Calculated transverse speed of sound, formation energy, lattice parameter a and lattice parameter b for crystals of space group Pmn2_1 that contain arsenic

Let's start with the table. It has 10 crystals of space group Pmn2_1 that contain arsenic, and the transverse speed of sound, formation energy, lattice parameter a and lattice parameter b for each come from calculations with MACE-MPA-0 in MACE.

| crystal | transverse speed of sound (km/s) | formation energy (eV/atom) | a (Å) | b (Å) |
|---|---|---|---|---|
| InBAsP | 2.39 | 0.06 | 3.73 | 7.730 |
| Fe3NiAsP | 2.50 | -0.31 | 3.55 | 5.889 |
| Al2SbAs | 2.67 | -0.30 | 4.20 | 8.421 |
| Co2W2BAs | 2.87 | -0.22 | 3.45 | 5.989 |
| VNiAs2 | 2.87 | -0.36 | 3.44 | 5.639 |
| FeCoAs2 | 3.29 | -0.26 | 3.46 | 5.270 |
| OsAsP | 3.59 | -0.38 | 2.98 | 5.363 |
| Nb2AsP | 3.71 | -0.82 | 3.35 | 6.760 |
| Mo2AsP | 3.76 | -0.44 | 3.20 | 5.991 |
| RuAsP | 3.94 | -0.51 | 2.96 | 6.017 |

If you sort by lattice parameter a, the transverse speed of sound mostly goes down, so a larger lattice parameter a tends to come with a lower transverse speed of sound. Not every crystal fits, though. FeCoAs2 has a lattice parameter a of 3.46 Å against 3.44 Å for VNiAs2, but its transverse speed of sound, at 3.29 km/s, is higher than the 2.87 km/s of VNiAs2. For transverse speed of sound, the two ends are RuAsP at 3.94 km/s and InBAsP at 2.39 km/s.